Crystals that contain potassium: densities

The densities given here for 13 crystals that contain potassium are computed values. They come from r2SCAN+rVV10 calculations carried out with VASP 6.6.1. The mean atomic mass in the table comes from the formula alone. No calculation was needed for it.

```
crystal	structure	mean atomic mass (u)	density (g/cm³)
KMgF3	cubic perovskite	24.08	3.24
KF	CsCl type	29.05	3.08
KF	P6_3/mmc	29.05	2.14
KF	rock salt	29.05	2.62
KZnF3	cubic perovskite	32.29	4.10
K2S	antifluorite	36.75	1.83
KScS2	P4/mmm	37.04	2.79
KCl	rock salt	37.27	2.04
K2AuH3	P-3m1	46.37	4.61
K3SI	Pm-3m	55.25	2.20
KBr	CsCl type	59.50	3.24
KBr	rock salt	59.50	2.82
KI	rock salt	83.00	3.21
```

The density of K2AuH3 is the highest in this set, at 4.61 g/cm³. At the other end, K2S has a density of 1.83 g/cm³. Knowing the density of a crystal in this table does not help predict its mean atomic mass.